We calculate ionisation energy and band gap for 13 films with (0001) faces with HSE06@PBE, using GPAW, and list them below. Structure relaxation precedes these calculations and uses PBEsol.

```json
[
  {"crystal": "CO2(0001)", "crystal structure": "P3_221", "film": "6.1 Å", "ionisation energy (eV)": 10.608, "band gap (eV)": 7.28},
  {"crystal": "Si5S2O8(0001)", "crystal structure": "–", "film": "9 Å, S at the surface", "ionisation energy (eV)": 7.975, "band gap (eV)": 4.23},
  {"crystal": "Lu2S3(0001)", "crystal structure": "R-3c", "film": "9.0 Å", "ionisation energy (eV)": 7.801, "band gap (eV)": 3.52},
  {"crystal": "MgSnO3(0001)", "crystal structure": "R-3", "film": "18.8 Å", "ionisation energy (eV)": 7.448, "band gap (eV)": 4.54},
  {"crystal": "Si3N4(0001)", "crystal structure": "P6_3/m", "film": "5.8 Å", "ionisation energy (eV)": 7.075, "band gap (eV)": 3.73},
  {"crystal": "Si3F(0001)", "crystal structure": "–", "film": "10 Å, H-capped, F at the surface", "ionisation energy (eV)": 6.639, "band gap (eV)": 1.31},
  {"crystal": "Ga2Se3(0001)", "crystal structure": "P6_122", "film": "6.4 Å", "ionisation energy (eV)": 6.239, "band gap (eV)": 2.63},
  {"crystal": "Mg2Pt3O8(0001)", "crystal structure": "R-3m", "film": "4.8 Å", "ionisation energy (eV)": 5.722, "band gap (eV)": 3.41},
  {"crystal": "SiGe(0001)", "crystal structure": "P6_3/mmc", "film": "6.4 Å, H-capped", "ionisation energy (eV)": 5.110, "band gap (eV)": 2.11},
  {"crystal": "CaCd2Sb2(0001)", "crystal structure": "–", "film": "8 Å, Cd at the surface", "ionisation energy (eV)": 4.377, "band gap (eV)": 1.44},
  {"crystal": "YGa3O6(0001)", "crystal structure": "–", "film": "9 Å, Y at the surface", "ionisation energy (eV)": 3.749, "band gap (eV)": 2.79},
  {"crystal": "C(0001)", "crystal structure": "P6_3/mmc", "film": "18.7 Å, H-capped", "ionisation energy (eV)": 3.621, "band gap (eV)": 2.90},
  {"crystal": "Rb3Sb(0001)", "crystal structure": "P6_3/mmc", "film": "5.6 Å", "ionisation energy (eV)": 2.403, "band gap (eV)": 0.77}
]
```

Across the table, ionisation energies and band gaps mostly rise together. Not every pair follows the rule. The ionisation energy of Si3F(0001) is higher than that of C(0001), 6.639 eV against 3.621 eV, yet its band gap, 1.31 eV, is smaller than that of C(0001), 2.90 eV. Of all entries, CO2(0001) has the highest ionisation energy, 10.608 eV, and Rb3Sb(0001) the lowest, 2.403 eV.